Results for crystals of space group R-3 that contain oxygen: Young's modulus and elastic constant C13

The table lists the Young's modulus and elastic constant C13 of 13 crystals of space group R-3 that contain oxygen, calculated with PET-OMat-S in UPET.

<table>
<tr><th>crystal</th><th>Young's modulus (GPa)</th><th>C13 (GPa)</th></tr>
<tr><td>Li2TaAsO6</td><td>273.56</td><td>115</td></tr>
<tr><td>KV2SbO8</td><td>51.09</td><td>-5</td></tr>
<tr><td>ZnNiC2O6</td><td>155.38</td><td>69</td></tr>
<tr><td>VInO3</td><td>25.97</td><td>6</td></tr>
<tr><td>FeCoO3</td><td>254.03</td><td>127</td></tr>
<tr><td>RbAlC2O6</td><td>87.37</td><td>33</td></tr>
<tr><td>ScInB2O6</td><td>187.65</td><td>98</td></tr>
<tr><td>CaCrB2O6</td><td>133.32</td><td>68</td></tr>
<tr><td>HfZnO3</td><td>82.47</td><td>84</td></tr>
<tr><td>Li2NbSbO6</td><td>226.42</td><td>95</td></tr>
<tr><td>LiAlC2O6</td><td>119.61</td><td>16</td></tr>
<tr><td>CsAlC2O6</td><td>76.68</td><td>34</td></tr>
<tr><td>LiNbO3</td><td>82.90</td><td>22</td></tr>
</table>

The Young's modulus mostly rose with the elastic constant C13 across the table. An exception appeared between HfZnO3 and LiAlC2O6. The elastic constant C13 was 84 GPa for HfZnO3 and 16 GPa for LiAlC2O6, but the Young's modulus was 82.47 GPa and 119.61 GPa, so the Young's modulus of HfZnO3 was lower. CsAlC2O6 and LiNbO3 formed a further exception. CsAlC2O6 had the higher elastic constant C13 (34 GPa against 22 GPa), yet its Young's modulus was lower (76.68 GPa against 82.90 GPa). The highest Young's modulus in the table belonged to Li2TaAsO6 (273.56 GPa), the lowest to VInO3 (25.97 GPa).